### Current results on volume per atom, formation energy and density for crystals of space group P3m1 that contain nitrogen

In this round I calculated volume per atom, formation energy and density for 8 crystals of space group P3m1 that contain nitrogen using VASP with PBE, and I list the values here. Mean atomic masses follow from the formulas alone. They are not output of the calculations.

| crystal | volume per atom (Å³) | formation energy (eV/atom) | density (g/cm³) | mean atomic mass (u) |
|---|---|---|---|---|
| Ti5NbC3N3 | 10.09 | −1.264 | 5.627 | 34.2 |
| Sc2Al3BN6 | 11.23 | −1.152 | 3.273 | 22.1 |
| AlGaBN3 | 9.48 | −0.698 | 4.367 | 24.9 |
| Al5GaAs2N4 | 14.37 | −0.583 | 3.954 | 34.2 |
| WMo7N8 | 10.16 | −0.404 | 9.885 | 60.5 |
| Ga4In2As3N3 | 17.68 | −0.033 | 6.069 | 64.6 |
| Ga4In4As5N3 | 21.67 | 0.018 | 5.529 | 72.2 |
| TiHgSbN | 24.46 | 0.185 | 6.522 | 96.1 |

Broadly, a crystal with a higher mean atomic mass also has a higher density in these results. The trend does not hold for Ga4In4As5N3 and WMo7N8. Although the mean atomic mass of Ga4In4As5N3 is higher (72.2 u compared with 60.5 u), its density of 5.529 g/cm³ is lower than the 9.885 g/cm³ of WMo7N8. Although the atoms of Ga4In4As5N3 are heavier on average than those of WMo7N8, Ga4In4As5N3 has the lower density. This is because its volume per atom is 21.67 Å³, against 10.16 Å³ for WMo7N8, and density is mean atomic mass over volume per atom.

The densities here are likely slightly too low, since PBE usually gives volumes slightly larger than measured.